## Calculated densities of states at the Fermi level of crystals that contain palladium

The densities of states at the Fermi level below were calculated for 6 crystals that contain palladium with PBEsol, using FLEUR. Structures were relaxed beforehand with LDA. Mean atomic masses are fixed by the formulas and need no calculation.

| crystal | structure | DOS at the Fermi level (states/eV per atom) | mean atomic mass (u) |
|---|---|---|---|
| Al2PdRu | P4/mmm | 0.200 | 65 |
| NiPdSn2 | Pmn2_1 | 0.258 | 101 |
| NiPdSi2 | Pmn2_1 | 0.294 | 55 |
| NiPdGe2 | Pmn2_1 | 0.299 | 78 |
| AgPd | WC type | 0.451 | 107 |
| Pd3Ir | P-6m2 | 1.754 | 128 |

Density of states at the Fermi level ranges from 0.200 states/eV per atom for Al2PdRu to 1.754 states/eV per atom for Pd3Ir. A higher mean atomic mass tends to go with a higher density of states at the Fermi level.

Compare Al2PdRu with NiPdSi2. With 65 u, Al2PdRu has the higher mean atomic mass (against 55 u), yet its density of states at the Fermi level of 0.200 states/eV per atom is lower than the 0.294 states/eV per atom of NiPdSi2. The 3 entries that contain nickel average 0.284 states/eV per atom in density of states at the Fermi level, against 0.802 states/eV per atom for all other entries.